### Crystals that contain copper and their mean nearest-neighbour distance, shear modulus and minimum optical phonon frequency

Calculations with MEAM, carried out in LAMMPS, yielded the mean nearest-neighbour distance, shear modulus and minimum optical phonon frequency of the 20 crystals that contain copper shown in the table. The mean atomic mass follows from the composition and is therefore not a calculated result.

| crystal | mean nearest-neighbour distance (Å) | shear modulus (GPa) | min. optical phonon at Γ (cm⁻¹) | mean atomic mass (u) |
|---|---|---|---|---|
| CoCu2 (fluorite) | 2.3884 | 49 | 226.1 | 62.0 |
| Co2Cu (I4/mmm) | 2.5017 | 75 | 160.1 | 60.5 |
| CoCu2 (I4/mmm) | 2.5446 | 62 | 146.8 | 62.0 |
| CuAg (R-3m) | 2.6843 | 45 | 129.3 | 85.7 |
| CoCu3 (C2/c) | 2.5369 | 55 | 122.7 | 62.4 |
| CoCu3 (Pmmm) | 2.5285 | 58 | 115.6 | 62.4 |
| CoCu3 (Cmmm) | 2.5339 | 60 | 111.2 | 62.4 |
| Co2Cu (P-3m1) | 2.4952 | 70 | 110.3 | 60.5 |
| Co2Cu (CdI2 type) | 2.4952 | 70 | 110.3 | 60.5 |
| CoCu2 (P-3m1) | 2.5284 | 59 | 107.0 | 62.0 |
| NiCu6 (C2/m) | 2.5309 | 57 | 106.9 | 62.9 |
| CoCu5 (P2/m) | 2.5401 | 55 | 101.5 | 62.8 |
| CoCu (Pmm2) | 2.5134 | 67 | 93.2 | 61.2 |
| Cu6Pt (C2/m) | 2.5497 | 48 | 84.7 | 82.3 |
| CoCu3 (R-3m) | 2.5353 | 58 | 78.7 | 62.4 |
| Cu5Pt (P2/m) | 2.5606 | 48 | 73.2 | 85.5 |
| Co5Cu (P-3m1) | 2.4970 | 79 | 70.0 | 59.7 |
| NiCu4 (R-3m) | 2.5302 | 58 | 68.5 | 62.6 |
| Cu3Pt2 (R-3m) | 2.5973 | 55 | 55.3 | 116.2 |
| Co3Cu4 (R-3m) | 2.5211 | 63 | 51.3 | 61.6 |

Crystals with a higher mean atomic mass tend to have a lower shear modulus. An exception is formed by NiCu4 and CoCu2 (fluorite): NiCu4 has the higher mean atomic mass (62.6 u against 62.0 u), yet its shear modulus is higher (58 GPa against 49 GPa).